Here are the calculated elastic constant C12, elastic constant C44, Young's modulus and maximum zone-centre phonon frequency without LO shift for 15 crystals of space group P-3m1 that contain sulfur, obtained with PET-OMAD-S in UPET.

```
crystal    C12 (GPa)  C44 (GPa)  Young's modulus (GPa)  max. phonon at Γ, no LO shift (cm⁻¹)
Pb3Te2S           24         40                     50                                163.33
ZnPb2Te2S         40         26                     57                                220.04
SnPb2Te2S         25         43                     58                                175.69
Sn3Te2S           28         45                     60                                172.21
Ba2SnS3           30         38                     62                                235.04
SnPb2SeS2         30         46                     65                                201.36
SnPb2S3           28         46                     66                                217.53
Zn2PbSe2S         55         33                     74                                222.44
GeSn2S3           32         52                     75                                223.63
Ge3Te2S           32         53                     77                                189.32
Nb2BiPS4          66         12                     81                                413.72
Cd6SeS5           52         38                     90                                259.58
LiGaS2            54         25                     93                                363.70
MgPb2S3           37         51                     94                                298.73
La2SO2            70         35                    109                                327.67
```

Nb2BiPS4 has the highest maximum zone-centre phonon frequency without LO shift in the table (413.72 cm⁻¹). The lowest maximum zone-centre phonon frequency without LO shift belongs to Pb3Te2S (163.33 cm⁻¹). There is a tendency for the maximum zone-centre phonon frequency without LO shift to be higher in crystals whose elastic constant C12 is higher. Zn2PbSe2S and MgPb2S3 go against this. The elastic constant C12 of Zn2PbSe2S is higher (55 GPa against 37 GPa), but its maximum zone-centre phonon frequency without LO shift is lower (222.44 cm⁻¹ against 298.73 cm⁻¹). ZnPb2Te2S and Ba2SnS3 do not fit the tendency either. With 40 GPa, the elastic constant C12 of ZnPb2Te2S is higher than the 30 GPa of Ba2SnS3, but the maximum zone-centre phonon frequency without LO shift of ZnPb2Te2S is lower, at 220.04 cm⁻¹ against 235.04 cm⁻¹. The elastic constant C12 of Zn2PbSe2S is 55 GPa, that of LiGaS2 54 GPa, almost equal. Their maximum zone-centre phonon frequencies without LO shift differ clearly, 222.44 cm⁻¹ against 363.70 cm⁻¹.